**Mean nearest-neighbour distance, shear modulus and Debye temperature for crystals of space group P-1 that contain oxygen**

We calculated the mean nearest-neighbour distance, shear modulus and Debye temperature of 12 crystals of space group P-1 that contain oxygen. The method was MACE-MPA-0+D3(BJ), and the program was MACE. The results are in the table. No calculation was needed for the mean atomic mass. The formula fixed it.

```json
[
  {"crystal": "Ba2Sr2Zr3HfO12", "mean nearest-neighbour distance (Å)": 2.220, "shear modulus (GPa)": 82.2, "mean atomic mass (u)": 54.7, "elastic Debye temperature (K)": 492.6},
  {"crystal": "Ba2Sr2ZrHf3O12", "mean nearest-neighbour distance (Å)": 2.209, "shear modulus (GPa)": 89.0, "mean atomic mass (u)": 63.4, "elastic Debye temperature (K)": 474.2},
  {"crystal": "Na2ZnSnO4", "mean nearest-neighbour distance (Å)": 2.170, "shear modulus (GPa)": 59.9, "mean atomic mass (u)": 36.8, "elastic Debye temperature (K)": 492.8},
  {"crystal": "Na4Zn2GeSnO8", "mean nearest-neighbour distance (Å)": 2.103, "shear modulus (GPa)": 63.3, "mean atomic mass (u)": 33.9, "elastic Debye temperature (K)": 523.9},
  {"crystal": "In8SiGeO16", "mean nearest-neighbour distance (Å)": 1.984, "shear modulus (GPa)": 43.7, "mean atomic mass (u)": 49.0, "elastic Debye temperature (K)": 373.0},
  {"crystal": "Te3SeO12", "mean nearest-neighbour distance (Å)": 1.893, "shear modulus (GPa)": 87.2, "mean atomic mass (u)": 40.9, "elastic Debye temperature (K)": 560.9},
  {"crystal": "Ga8GeSnO16", "mean nearest-neighbour distance (Å)": 1.881, "shear modulus (GPa)": 67.9, "mean atomic mass (u)": 38.7, "elastic Debye temperature (K)": 513.5},
  {"crystal": "Hf2SiGeO8", "mean nearest-neighbour distance (Å)": 1.860, "shear modulus (GPa)": 115.3, "mean atomic mass (u)": 48.8, "elastic Debye temperature (K)": 584.0},
  {"crystal": "TeSe3O12", "mean nearest-neighbour distance (Å)": 1.850, "shear modulus (GPa)": 74.3, "mean atomic mass (u)": 34.8, "elastic Debye temperature (K)": 555.3},
  {"crystal": "SiGe2SnO8", "mean nearest-neighbour distance (Å)": 1.849, "shear modulus (GPa)": 133.3, "mean atomic mass (u)": 35.0, "elastic Debye temperature (K)": 721.5},
  {"crystal": "NbAsO4", "mean nearest-neighbour distance (Å)": 1.847, "shear modulus (GPa)": 39.2, "mean atomic mass (u)": 38.6, "elastic Debye temperature (K)": 397.2},
  {"crystal": "HfSi2GeO8", "mean nearest-neighbour distance (Å)": 1.813, "shear modulus (GPa)": 149.1, "mean atomic mass (u)": 36.3, "elastic Debye temperature (K)": 754.3}
]
```

We saw a tendency in the table. Where the Debye temperature was higher, the shear modulus was mostly higher too. Compare Na4Zn2GeSnO8 with Ba2Sr2ZrHf3O12. The Debye temperature of Na4Zn2GeSnO8 was 523.9 K, that of Ba2Sr2ZrHf3O12 was 474.2 K. The shear modulus came to 63.3 GPa and 89.0 GPa. So the shear modulus of Na4Zn2GeSnO8 was lower, against the tendency. The Debye temperature ranged from 373.0 K for In8SiGeO16 to 754.3 K for HfSi2GeO8. Among the crystals that contain silicon, 4 in all, the Debye temperature averaged 608.2 K. The remaining crystals averaged 501.3 K.